**The density, band gap and formation energy of crystals that contain cadmium from calculation**

Below are the density, band gap and formation energy of 6 crystals that contain cadmium. They were calculated, not measured. The method was PBEsol+D3, and the program was SIESTA 5.4.2.

| crystal | structure | density (g/cm³) | band gap (eV) | formation energy (eV/atom) |
|---|---|---|---|---|
| CdGeP2 | I-42d | 4.665 | 0.962 | −0.09 |
| K3CdH5 | I4/mcm | 2.471 | 3.372 | −0.31 |
| MgCdTe2 | I-42d | 4.872 | 1.702 | −0.54 |
| Cd6Se5S | P31m | 5.650 | 0.854 | −0.56 |
| CdCl2 | R-3m | 4.287 | 3.479 | −1.25 |
| KCdF3 | cubic perovskite | 4.144 | 3.036 | −2.68 |

The table shows a tendency. A larger band gap usually comes with a lower density. MgCdTe2 and CdGeP2 go against this tendency. MgCdTe2 has the larger band gap, 1.702 eV against 0.962 eV. Yet its density is higher, 4.872 g/cm³ against 4.665 g/cm³. The density ranges from 2.471 g/cm³ for K3CdH5 to 5.650 g/cm³ for Cd6Se5S.